# Maximum atomic spin moments for a set of crystals of space group Fm-3m that contain oxygen

Listed are 8 crystals of space group Fm-3m that contain oxygen together with their maximum atomic spin moments. The numbers come from calculations with r2SCAN, run in VASP. Be aware that the structures were not relaxed with the same method. The relaxation was done earlier with PBE. The mean atomic mass column is derived from the formula and is not a computed property.

```
crystal    max. spin moment of an atom (μB)  mean atomic mass (u)
Ba2ZrRuO6                             1.480                    56
Ba2RuSnO6                             1.531                    59
TaFeGe2O6                             2.316                    48
La2CoSnO6                             2.651                    55
BaSrMn2O6                             2.850                    43
Sr2MnCoO6                             2.998                    39
Y2MnFeO6                              3.619                    38
Sc2MnFeO6                             3.628                    30
```

Of all entries, Sc2MnFeO6 has the largest maximum atomic spin moment (3.628 μB) and Ba2ZrRuO6 has the smallest maximum atomic spin moment (1.480 μB). As a rough rule in this set, the larger the maximum atomic spin moment, the lower the mean atomic mass, with some pairs breaking the pattern. Compare Ba2RuSnO6 with Ba2ZrRuO6. The maximum atomic spin moment is 1.531 μB for Ba2RuSnO6 and 1.480 μB for Ba2ZrRuO6, so Ba2RuSnO6 has the larger maximum atomic spin moment. Even so, its mean atomic mass is higher: 59 u against 56 u. The 4 crystals that contain manganese have a mean maximum atomic spin moment of 3.274 μB. The others average 1.994 μB.